### Crystals of space group P4/mmm: calculated degree of spin polarisation near the Fermi level and formation energy

Calculated values only: degree of spin polarisation near the Fermi level and formation energy of 10 crystals of space group P4/mmm, obtained with CP2K at the PBEsol level.

\begin{tabular}{lrr}
\hline
crystal & degree of spin polarisation (\%) & formation energy (eV/atom) \\
\hline
MnNi6Pt & 43 & -0.0774 \\
ZnCoSn2S4 & 78 & -0.1765 \\
TiRuCN & 3 & -0.3022 \\
NbCo2Pt & 39 & -0.3846 \\
BaMn2SnO6 & 95 & -1.8784 \\
Ba2TaOsO6 & 2 & -2.4948 \\
Ba2TaRuO6 & 24 & -2.5678 \\
Ca2TiFeO6 & 81 & -2.6143 \\
La2AlRuO6 & 14 & -2.6654 \\
La2VAlO6 & 74 & -3.1391 \\
\hline
\end{tabular}

Within this set, the formation energy cannot be read off from the degree of spin polarisation near the Fermi level. Averaged over the 3 crystals that contain ruthenium, the degree of spin polarisation near the Fermi level is 14 %, against 59 % for the rest. Of all entries, BaMn2SnO6 has the highest degree of spin polarisation near the Fermi level (95 %) and Ba2TaOsO6 the lowest (2 %).